Below are the maximum atomic spin moment and distance to the site's neighbours of 8 point defects in crystals that contain yttrium, each obtained from a PBEsol calculation in VASP.

| crystal | crystal structure | defect | max. spin moment of an atom (μB) | mean distance to neighbours (Å) |
|---|---|---|---|---|
| LaYNb2O8 | C2 | 6.25% P | 0.25 | 2.296 |
| YScGa4N6 | Cm | 25% Zn | 0.19 | 1.997 |
| YTaO4 | P2/c | 6.25% N | 0.47 | 1.931 |
| Y2Ge2O7 | C2/m | Ca-doped, cell of 33 atoms | 0.20 | 2.379 |
| TbYFe4 | F-43m | Hf-doped, cell of 24 atoms | 5.71 | 2.920 |
| YNi5 | P6/mmm | 3.33% Fe | 2.61 | 2.395 |
| LuYTa2O8 | P2 | Ti-doped, cell of 24 atoms | 0.11 | 2.020 |
| YCo5 | P6/mmm | 3.33% Zn | 1.45 | 2.422 |

Of all entries, Hf-doped TbYFe4 shows the largest distance to the site's neighbours (2.920 Å) and YTaO4 with 6.25% N the smallest distance to the site's neighbours (1.931 Å). A larger maximum atomic spin moment mostly goes with a larger distance to the site's neighbours in this table. Compare YTaO4 with 6.25% N and Ca-doped Y2Ge2O7: maximum atomic spin moment 0.47 μB against 0.20 μB, distance to the site's neighbours 1.931 Å against 2.379 Å. Despite the larger maximum atomic spin moment, YTaO4 with 6.25% N has the smaller distance to the site's neighbours. Mean distance to the site's neighbours: 2.156 Å for the 4 crystals that contain oxygen, 2.433 Å for the rest.